## Point defects in crystals that contain selenium and their defect formation energy and maximum gap near the Fermi level

The table below lists the defect formation energy and maximum gap near the Fermi level of 18 point defects in crystals that contain selenium, all calculated with rVV10 in VASP.

```
crystal        crystal structure                                                                    defect  defect formation energy (eV)  max. gap near the Fermi level (eV)
Ge4Se3S                       Pm                                        Ge-on-S antisite, cell of 32 atoms                          2.35                               0.311
WTeSe                         Cm                                         Cu interstitial, cell of 25 atoms                          1.76                               0.231
W4Te7Se                     P3m1                                Te vacancy (site 6 of 7), cell of 35 atoms                          2.38                               0.366
SnSe                        Pnma                                              Se vacancy, cell of 31 atoms                          2.06                               0.355
WMo3Te4Se4                  Imm2                W-on-Mo antisite (next to 3 Se and 3 Te), cell of 24 atoms                          0.51                               0.708
W2Mo2Se5S3                  P3m1                                Se vacancy (site 1 of 5), cell of 35 atoms                          2.59                               0.356
Se                        P3_121  H interstitial, +3% biaxial strain in the (0001) plane, cell of 28 atoms                          0.88                               0.329
Li3AlGa2Se3S3                 Cm                                Li vacancy (site 2 of 2), cell of 35 atoms                          2.46                               0.599
HfIn2Se3                  P2_1/m                                              Hf vacancy, cell of 47 atoms                          4.04                               0.285
Mo2Te3Se                    P3m1                         Se-on-Te antisite (site 1 of 3), cell of 24 atoms                         -0.61                               0.508
GeSe                        Pnma       Ge vacancy, +2% biaxial strain in the (100) plane, cell of 31 atoms                          1.22                               1.048
Ga4TeSe3                    P3m1                                Ga vacancy (site 4 of 4), cell of 31 atoms                          2.21                               0.376
Ge3SnSe3S                     Pm                                Se vacancy (site 3 of 3), cell of 31 atoms                          2.20                               0.397
Ge4SnTe4Se                   R3m                                Ge vacancy (site 4 of 4), cell of 29 atoms                          0.91                               0.785
Ge2SnPbSe4                    Pm                                         Cu interstitial, cell of 33 atoms                          0.88                               0.538
WMoSe4                     P-6m2                                Se vacancy (next to 3 W), cell of 23 atoms                          2.85                               0.561
Ge3SnSe2S2                    Pm                Ge-on-S antisite (next to 1 Ge and 2 Sn), cell of 32 atoms                          2.71                               0.409
Pt3SnSe4S4                  P2/m               Pt-on-Se antisite (next to 1 Pt and 2 Sn), cell of 24 atoms                          0.94                               0.207
```

We see no systematic link between the maximum gap near the Fermi level and the defect formation energy among these crystals. No crystal in the table exceeds the Ge vacancy in GeSe in maximum gap near the Fermi level, which reaches 1.048 eV there, and none falls below the Pt-on-Se antisite in Pt3SnSe4S4, at 0.207 eV.

Here the defects are neutral, and the energies refer to exchange of atoms with the pure elements.